Mean nearest-neighbour distance and work function results for films with (111) faces

The table below lists the mean nearest-neighbour distance and work function of 10 films with (111) faces, calculated with revPBE in SIESTA.

| crystal | crystal structure | film | mean nearest-neighbour distance (Å) | work function (eV) |
|---|---|---|---|---|
| LaPb3(111) | Cu3Au type | 5.7 Å | 3.44 | 3.2 |
| Mg9CdHg2(111) | – | 8 Å, Hg at the surface | 3.06 | 3.2 |
| Mg3Cd(111) | – | 8 Å, Cd at the surface | 3.06 | 3.3 |
| Mg9CdAg2(111) | – | 8 Å, Ag at the surface | 3.06 | 3.4 |
| Mg9CdBi2(111) | – | 8 Å, Bi at the surface | 3.06 | 3.5 |
| Al2Pt(111) | antifluorite | 6.8 Å | 2.53 | 3.9 |
| Fe2Au(111) | – | 7 Å, Fe at the surface | 2.79 | 4.0 |
| HfVIr6(111) | – | 9 Å, V at the surface | 2.63 | 4.6 |
| AuPd2(111) | – | 7 Å, Pd at the surface | 2.88 | 5.0 |
| Au(111) | – | 7 Å, Au at the surface | 2.90 | 5.1 |

- LaPb3(111) came out with the largest mean nearest-neighbour distance, 3.44 Å. At the other end, Al2Pt(111) gave 2.53 Å.
- Crystals with a larger work function generally had a smaller mean nearest-neighbour distance.
- The trend did not hold for Au(111) compared with Al2Pt(111). Although Au(111) had the larger work function (5.1 eV versus 3.9 eV), its mean nearest-neighbour distance (2.90 Å) was larger than that of Al2Pt(111) (2.53 Å).